We calculated the density, formation energy and lattice parameter a of 6 crystals of space group Pmm2 that contain nitrogen with optB88-vdW. The calculations were run in CP2K 2026.2, and the results are collected in the table below.

| crystal | density (g/cm³) | formation energy (eV/atom) | a (Å) |
|---|---|---|---|
| Hf2BrN2Cl | 6.95 | -2.1538 | 3.5291 |
| Ti2BrN2Cl | 3.76 | -1.7920 | 3.3234 |
| Zr2TaNbN4 | 9.27 | -1.6679 | 3.0810 |
| Hf2TaNbN4 | 12.76 | -1.7070 | 3.0513 |
| Ti2TaNbN4 | 8.65 | -1.6451 | 2.9625 |
| TaNbN2 | 11.40 | -1.4155 | 2.8958 |

Broadly, the formation energy moves against the lattice parameter a: a larger lattice parameter a mostly goes with a lower formation energy. One exception is Zr2TaNbN4. Its lattice parameter a is larger than that of Hf2TaNbN4 (3.0810 Å against 3.0513 Å), yet its formation energy is higher (-1.6679 eV/atom against -1.7070 eV/atom).

It should be kept in mind that not every crystal listed here is known to be makeable. Some have so far been studied only in calculations.